**Table of lattice parameter b, mean nearest-neighbour distance, band gap and density for crystals of space group Ibam**

Calculations with PBE in Quantum ESPRESSO gave the lattice parameter b, mean nearest-neighbour distance, band gap and density of 9 crystals of space group Ibam, which are listed in the table.

| crystal | b (Å) | mean nearest-neighbour distance (Å) | band gap (eV) | density (g/cm³) |
|---|---|---|---|---|
| MgSiO3 | 10.896 | 1.6974 | 4.371 | 2.3 |
| ZnSiO3 | 11.005 | 1.7005 | 3.447 | 3.3 |
| Li3FeN2 | 9.518 | 1.9945 | 0.000 | 3.3 |
| LiAg3O2 | 10.016 | 2.0997 | 0.752 | 6.9 |
| Na3LiO2 | 11.150 | 2.1679 | 0.807 | 1.9 |
| Cs2MnS2 | 13.989 | 2.8963 | 1.253 | 3.8 |
| Rb2MnSe2 | 13.896 | 2.9537 | 1.158 | 3.7 |
| Ba2I2O | 14.039 | 2.9776 | 3.091 | 4.8 |
| Ba2ZnBi2 | 14.521 | 3.1015 | 0.146 | 6.5 |

Where the mean nearest-neighbour distance was larger, the lattice parameter b was mostly larger too. An example that did not follow was Li3FeN2 against MgSiO3. The mean nearest-neighbour distance was 1.9945 Å for Li3FeN2 and 1.6974 Å for MgSiO3, yet the lattice parameter b of Li3FeN2 (9.518 Å) was smaller than that of MgSiO3 (10.896 Å). LiAg3O2 compared with ZnSiO3 is an exception too. Although the mean nearest-neighbour distance of LiAg3O2 is larger (2.0997 Å against 1.7005 Å), its lattice parameter b is smaller: 10.016 Å against 11.005 Å.